Results for crystals that contain strontium: band gaps

The table lists the band gaps of 7 crystals that contain strontium, calculated with HSE12s in VASP. The crystal structures had been relaxed beforehand with r2SCAN. Unlike the other columns, the mean atomic mass is taken from the formula, not from the calculations.

| crystal | band gap (eV) | mean atomic mass (u) |
|---|---|---|
| SrSnS3 (cubic perovskite) | 0.000 | 61 |
| SrZrPI (R3m) | 0.000 | 84 |
| SrSnSe3 (cubic perovskite) | 0.000 | 89 |
| SrAg2Se2 (P-3m1) | 1.607 | 92 |
| SrAg2Te2 (P-3m1) | 1.798 | 112 |
| SrAg2S2 (P-3m1) | 1.974 | 73 |
| SrSnO3 (cubic perovskite) | 3.495 | 51 |

Knowing the mean atomic mass of a crystal here says little about its band gap.